### Calculated minimum direct gap and surface energy relative to the bulk and H2 for films that contain silicon

The table lists minimum direct gap and surface energy relative to the bulk and H2 for 11 films that contain silicon, calculated with r2SCAN in the unnamed plane-wave code.

\begin{tabular}{lrrrr}
\hline
crystal & crystal structure & film & minimum direct gap (eV) & surface energy against bulk and H2 (J/m²) \\
\hline
SiC(10-10) & P6\_3mc & 5.4 Å, H-capped & 3.6 & -0.01 \\
Si2GeSn(11-20) & P3m1 & 4.1 Å, H-capped & 3.4 & 0.21 \\
SiGe2Sn(100) & Pmn2\_1 & 4.1 Å, H-capped & 2.2 & 0.29 \\
SiSn(010) & Cm & 4.2 Å, H-capped & 2.0 & 0.25 \\
Si2Ge3Sn(11-20) & P3m1 & 6.1 Å, H-capped & 1.7 & 0.21 \\
Si3Sn(11-20) & R3m & 6.1 Å, H-capped & 1.7 & 0.12 \\
Si3Ge(11-20) & P3m1 & 15.6 Å, H-capped & 1.4 & 0.19 \\
SiGe3Sn2(11-20) & P3m1 & 8.4 Å, H-capped & 1.4 & 0.27 \\
SiGe(110) & zinc blende & 17.8 Å, H-capped & 1.1 & 0.24 \\
Si2Sn(101) & I4\_1/amd & 8.0 Å, H-capped & 1.0 & 0.20 \\
Si5C(100) & I-4m2 & 7.1 Å, H-capped & 0.4 & -0.36 \\
\hline
\end{tabular}

SiGe2Sn(100) has the highest surface energy relative to the bulk and H2 (0.29 J/m²), Si5C(100) the lowest surface energy relative to the bulk and H2 (-0.36 J/m²). Across the table, surface energy relative to the bulk and H2 and minimum direct gap vary without a clear relation. Averaged over the 7 crystals that contain tin, the surface energy relative to the bulk and H2 is 0.22 J/m². Over the others it is 0.02 J/m².